The following table gathers calculated surface energy and mean nearest-neighbour distance for 19 films with (11-20) faces. The calculations were performed in UPET 0.3.1 at the PET-MAD-S 1.6 level.

```
crystal         crystal structure    film  surface energy (J/m²)  mean nearest-neighbour distance (Å)
GaInAsN(11-20)                R3m   3.6 Å                  0.004                               2.0858
CsNaCl2(11-20)               R-3m   6.7 Å                  0.218                               2.9072
Cd2AsCl(11-20)               P3m1   6.7 Å                  0.256                               2.5537
NaInSe2(11-20)               R-3m   4.0 Å                  0.266                               2.6669
MgCdTe2(11-20)               P3m1  11.4 Å                  0.301                               2.7684
BeGeAs2(11-20)                R3m   9.7 Å                  0.858                               2.2788
Si2GeC(11-20)                 R3m   5.0 Å                  0.898                               1.9817
CaAlSi(11-20)               P-6m2  10.5 Å                  1.109                               2.6900
ZnSiO3(11-20)                 R-3   7.1 Å                  1.295                               1.7530
InN(11-20)               wurtzite  10.6 Å                  1.474                               2.1152
Zr2SeC(11-20)                R-3m   3.5 Å                  1.712                               2.2655
Zr2S(11-20)             CdI2 type  14.1 Å                  1.800                               2.5597
NbMoN2(11-20)               P-6m2   4.4 Å                  1.939                               2.0174
NbSiC2(11-20)              P6_3mc   4.8 Å                  1.972                               1.8691
CoPtO2(11-20)                R-3m   5.7 Å                  2.151                               1.8765
WSi2(11-20)                P6_222   3.1 Å                  2.208                               2.4201
ScInN2(11-20)                R-3m   8.2 Å                  2.403                               2.1687
NbP(11-20)                WC type  11.6 Å                  2.497                               2.5102
RuMo(11-20)               WC type   9.7 Å                  2.826                               2.6173
```

As far as these crystals are concerned, the surface energy and the mean nearest-neighbour distance seem to vary independently. At 2.826 J/m², the surface energy of RuMo(11-20) is the highest in the table, whereas that of GaInAsN(11-20), at 0.004 J/m², is the lowest.